The density and formation energy shown here were obtained from r2SCAN calculations in the unnamed code for 18 crystals of three elements.

```
crystal,density (g/cm³),formation energy (eV/atom)
Mo2Si3C5 (Imm2),4.87,0.255
Si2Ge3Sn3 (Fmm2),4.96,0.085
NiSnSb (half-Heusler),7.92,-0.043
ZnHg5Te6 (I222),8.23,-0.173
Hg3PbSe4 (P-43m),7.30,-0.271
In2HgTe4 (Aem2),6.14,-0.399
CoNiSi4 (Pmmn),5.03,-0.430
SrTiN2 (P-6m2),4.30,-0.518
ScAlGa (Imma),4.49,-0.580
TiTaRu2 (Heusler),11.87,-0.614
HfSnSe4 (Cm),5.67,-0.744
AlGa7N8 (Cm),5.79,-0.774
Sc8P3I3 (C2/m),4.16,-0.960
Ba2CuTe3 (P-6),4.11,-0.987
Sc4In3N7 (C2/m),6.19,-1.191
TiNb2N3 (C2/m),7.39,-1.416
Lu4Se3S (Pm-3m),9.42,-1.835
Li2ClF (P3m1),1.89,-2.502
```

Sorting the crystals by formation energy did not bring them into any recognisable order of density. The mean formation energy was -0.030 eV/atom for the 3 crystals that contain silicon and -0.867 eV/atom for the remaining ones.